### Crystals that contain tellurium compared by extinction coefficient at 589 nm and effective hole mass

Below are 10 crystals that contain tellurium with their extinction coefficient at 589 nm and effective hole mass, all computed with r2SCAN using VASP 6.6.1.

```
crystal,structure,extinction coefficient at 589 nm,hole mass (mₑ)
Al2TeS2,I4_1md,0.00,1.8
AlGaTeS2,Imm2,0.00,1.7
AlGaTeS2,Pmm2,0.00,1.9
Bi2TeO6,Cmce,0.00,2.6
Mg2Zn3TeS4,R3m,0.01,0.4
Zn3Be2TeS4,R3m,0.01,0.4
CuTeCN,P6_3mc,0.21,0.4
CdCu2SiTe4,Ama2,0.79,0.2
CdCu2SiTe4,I-42m,0.92,0.2
Ge3PbTe4,R3m,2.67,0.3
```

Averaged over the 5 crystals that contain sulfur, the extinction coefficient at 589 nm is 0.00, against 0.92 for the rest. In this table, a larger effective hole mass usually comes with a lower extinction coefficient at 589 nm. An exception: Ge3PbTe4 has a larger effective hole mass than CdCu2SiTe4 (Ama2) (0.3 mₑ against 0.2 mₑ), yet its extinction coefficient at 589 nm is higher (2.67 against 0.79).

Some of these crystals exist only on paper, and calculations of this kind do not show which of them can be made.